Single layers: density of states near the Fermi level and work function

For 12 single layers, the density of states near the Fermi level and work function were calculated in GPAW at the WC level and are listed in the table. Before these calculations, all structures had been relaxed with PBEsol.

| crystal | DOS within 0.2 eV of the Fermi level (states/eV per atom) | work function (eV) |
|---|---|---|
| NbTeSe | 0.9 | 5.1 |
| VBrO | 0.8 | 5.0 |
| MoSnSe4 | 0.6 | 5.2 |
| CuBi2S4 | 0.5 | 5.7 |
| TiBrO | 0.5 | 4.8 |
| VSnSe4 | 0.4 | 5.4 |
| NbSnSe4 | 0.4 | 5.4 |
| TaSnSe4 | 0.4 | 5.3 |
| Nb3SnSe2S6 | 0.4 | 5.4 |
| ZrSnSe4 | 0.2 | 5.8 |
| Zr2Sn2Se7S | 0.2 | 5.9 |
| Ta2PdS6 | 0.2 | 5.5 |

The work function is largest for Zr2Sn2Se7S and smallest for TiBrO, with values of 5.9 eV and 4.8 eV. There is a general tendency for the work function to be smaller in crystals where the density of states near the Fermi level is higher. CuBi2S4 and VSnSe4 break the pattern. CuBi2S4 has the higher density of states near the Fermi level, 0.5 states/eV per atom to 0.4 states/eV per atom, but its work function is larger, 5.7 eV to 5.4 eV. A further case is NbTeSe against TiBrO: density of states near the Fermi level of 0.9 states/eV per atom for NbTeSe and 0.5 states/eV per atom for TiBrO, so NbTeSe has the higher density of states near the Fermi level, whereas the work function of NbTeSe is larger (5.1 eV against 4.8 eV).